## Crystals that contain lead: mean nearest-neighbour distance, density of states near the Fermi level, elastic constant C44 and formation energy

Below are mean nearest-neighbour distance, density of states near the Fermi level, elastic constant C44 and formation energy of 6 crystals that contain lead. All values were calculated with PBE in VASP.

| crystal | mean nearest-neighbour distance (Å) | DOS within 0.2 eV of the Fermi level (states/eV per atom) | C44 (GPa) | formation energy (eV/atom) |
|---|---|---|---|---|
| Y3PbC (Pm-3m) | 2.66 | 0.468 | 54.23 | -0.61 |
| Li2PbAsN (P4/mmm) | 2.31 | 0.574 | 18.87 | -0.04 |
| LiPb (CsCl type) | 3.09 | 0.358 | 14.71 | -0.29 |
| AgAuPb2 (Heusler) | 3.17 | 0.410 | 12.00 | 0.03 |
| AgPb (CsCl type) | 3.17 | 0.371 | 12.95 | 0.08 |
| Hg2PbP2 (P-4m2) | 2.85 | 0.470 | 9.16 | 0.32 |

Crystals with a larger mean nearest-neighbour distance mostly have a lower density of states near the Fermi level. The trend fails for AgAuPb2 against LiPb. Mean nearest-neighbour distance: 3.17 Å and 3.09 Å. Density of states near the Fermi level: 0.410 states/eV per atom and 0.358 states/eV per atom. So AgAuPb2 has the larger mean nearest-neighbour distance, yet its density of states near the Fermi level is higher. Li2PbAsN has the highest density of states near the Fermi level in the table, 0.574 states/eV per atom, and LiPb the lowest, 0.358 states/eV per atom.